## Point defects in crystals that contain gallium and their maximum shift of a host atom, defect formation energy and outward shift of the neighbours

The table lists 10 point defects in crystals that contain gallium. For each, it gives the maximum shift of a host atom, defect formation energy and outward shift of the neighbours. All values were calculated with PET-OMAD-S in UPET.

| crystal | crystal structure | defect | max. shift of a host atom (Å) | defect formation energy (eV) | mean outward shift of neighbours (Å) |
|---|---|---|---|---|---|
| AlGa2BAs4 | P3m1 | As vacancy (next to 3 B and 1 Ga), cell of 31 atoms | 1.139 | 1.4 | 0.742 |
| GaSb3Te4Se2 | – | Te vacancy (site 1 of 4), sheet, cell of 19 atoms | 0.333 | 1.0 | 0.220 |
| GaSnTe2 | P4/mmm | Ga vacancy, cell of 31 atoms | 0.176 | 0.6 | 0.150 |
| Ga3SbAsP | P3m1 | Sb-on-As antisite, cell of 24 atoms | 0.195 | 0.5 | 0.114 |
| Sc3GaIn4N8 | P3m1 | In-on-Sc antisite (site 2 of 3), cell of 48 atoms | 0.136 | 3.7 | 0.076 |
| Li3GaIn | R3m | In-on-Ga antisite, cell of 35 atoms | 0.105 | 0.0 | 0.041 |
| AlGa3P2N2 | P3m1 | N vacancy (next to 4 Ga), cell of 31 atoms | 0.486 | 2.1 | -0.054 |
| YGa3N4 | P-43m | Ga-on-Y antisite, cell of 32 atoms | 0.206 | 1.0 | -0.206 |
| CaGaGe | P6_3/mmc | Ge vacancy, cell of 35 atoms | 0.368 | 1.5 | -0.295 |
| AlGa3As2N2 | Cmm2 | N-on-As antisite, cell of 32 atoms | 0.389 | -0.8 | -0.350 |

Sort the crystals by outward shift of the neighbours. The defect formation energy then shows no clear order. The top value of the outward shift of the neighbours belongs to the As vacancy in AlGa2BAs4: 0.742 Å. The bottom value belongs to the N-on-As antisite in AlGa3As2N2: -0.350 Å. Consider the crystals that contain nitrogen. There are 4 of them. On average their outward shift of the neighbours is -0.133 Å, against 0.162 Å for the others.